Band gaps computed for crystals of space group P3m1

Calculations with PBE+D3 in VASP 6.6.1 give the band gaps of the 10 crystals of space group P3m1 shown in the table. Before the calculations, each structure was relaxed using PBE. Note on the columns: the mean atomic mass is obtained from the formula, not from the calculations.

| crystal | band gap (eV) | mean atomic mass (u) |
|---|---|---|
| GaInSbAs | 0.0 | 95 |
| AlGa2As3 | 0.5 | 65 |
| Si3SnC4 | 1.1 | 31 |
| In6Sb2As3P | 0.0 | 99 |
| Al3As2P | 1.4 | 44 |
| Al2BiAs | 0.0 | 84 |
| InAlN2 | 0.9 | 42 |
| CaGaGeH | 0.4 | 46 |
| MgCdSe2 | 1.3 | 74 |
| GaAlN2 | 2.6 | 31 |

Crystals with a larger band gap tend to have a lower mean atomic mass. The trend does not hold for every pair. Al3As2P has the larger band gap (1.4 eV against 1.1 eV), yet its mean atomic mass is higher than that of Si3SnC4 (44 u against 31 u).

Band gaps calculated with PBE+D3 are usually smaller than measured ones.